Crystals of the CsCl type: calculated transverse speed of sound, volume per atom and density

The table gives the transverse speed of sound, volume per atom and density of 7 crystals of the CsCl type, all of which I computed at the RPBE level using SIESTA.

```
crystal  transverse speed of sound (km/s)  volume per atom (Å³)  density (g/cm³)
AlIr                                 2.65                 13.88           13.116
ScPt                                 2.07                 18.45           10.802
ScCd                                 2.44                 22.84            5.720
FeCo                                 3.31                 11.90            8.007
AlRu                                 3.69                 13.79            7.710
ScAg                                 2.40                 20.91            6.068
AlCo                                 4.17                 11.86            6.016
```

As a rule, though not without exceptions, the crystals with a larger volume per atom are those whose transverse speed of sound is lower. An exception: ScCd has a larger volume per atom than ScPt (22.84 Å³ against 18.45 Å³), yet its transverse speed of sound of 2.44 km/s is higher than the 2.07 km/s of ScPt. Although the volume per atom of FeCo (11.90 Å³) is close to that of AlCo (11.86 Å³), their transverse speeds of sound differ markedly, at 3.31 km/s and 4.17 km/s.